# Calculated mean nearest-neighbour distance and formation energy of crystals that contain platinum

Below are 13 crystals that contain platinum. Their mean nearest-neighbour distance and formation energy were calculated with MS2. The program was VASP 6.6.1. Unlike the other values, the mean atomic mass is fixed by the formula.

| crystal | structure | mean nearest-neighbour distance (Å) | mean atomic mass (u) | formation energy (eV/atom) |
|---|---|---|---|---|
| Ta3Pt | Pm-3n | 2.64 | 184.5 | −0.4308 |
| Pt3Sn | Cu3Au type | 2.82 | 176.0 | −0.4533 |
| Pt3Ru3W2 | P-6m2 | 2.69 | 157.0 | −0.2032 |
| PtSn2 | fluorite | 2.78 | 144.2 | −0.5396 |
| In2Pt | antifluorite | 2.75 | 141.6 | −0.5090 |
| PdPtGe | P-62m | 2.51 | 124.7 | −0.5470 |
| Pt2SiGe | P4mm | 2.48 | 122.7 | −0.4548 |
| HfPtRuSi2 | I-4m2 | 2.45 | 106.2 | −0.7188 |
| AlCuAgPt | F-43m | 2.65 | 98.4 | −0.3106 |
| ZrPtRuSi2 | I-4m2 | 2.47 | 88.7 | −0.8194 |
| Mg3PtTe2Se2 | Pmmm | 2.74 | 85.1 | −0.6736 |
| Al2Pt | antifluorite | 2.55 | 83.0 | −0.8600 |
| Al3Ni2Pt | P4/mmm | 2.51 | 65.6 | −0.7470 |

As a rule, a higher formation energy goes with a higher mean atomic mass in this table. Compare AlCuAgPt with PtSn2. AlCuAgPt has a formation energy of −0.3106 eV/atom, PtSn2 one of −0.5396 eV/atom. Still, AlCuAgPt has a lower mean atomic mass, with 98.4 u against 144.2 u. Pt3Sn and Pt2SiGe have nearly the same formation energy: −0.4533 eV/atom and −0.4548 eV/atom. Their mean atomic masses differ clearly: 176.0 u and 122.7 u.